This table covers 10 crystals that contain oxygen. For each of them it gives the density and band gap. The values come from PBEsol calculations run in VASP.

\begin{tabular}{lrrr}
\hline
crystal & structure & density (g/cm³) & band gap (eV) \\
\hline
YbO & zinc blende & 9.26 & 0.2 \\
PbO2 & I4\_1/amd & 8.20 & 0.0 \\
CoPdO2 & R-3m & 8.14 & 0.0 \\
Zr2O & P6\_3/mmc & 6.91 & 0.0 \\
SnO2 & R-3m & 6.44 & 1.4 \\
Sn2O & Pn-3m & 6.29 & 0.0 \\
GaO & P-6m2 & 5.30 & 1.3 \\
CeO2 & CdI2 type & 5.24 & 2.4 \\
YScO3 & P6\_3/mmc & 4.54 & 3.2 \\
Al7GaO12 & P1 & 4.30 & 5.3 \\
\hline
\end{tabular}

Crystals with a higher density mostly have a smaller band gap. YbO and Zr2O go against this tendency. YbO has the higher density, 9.26 g/cm³ against 6.91 g/cm³. Yet its band gap is larger, 0.2 eV against 0.0 eV.

The band gaps here come from PBEsol. They are usually smaller than measured band gaps.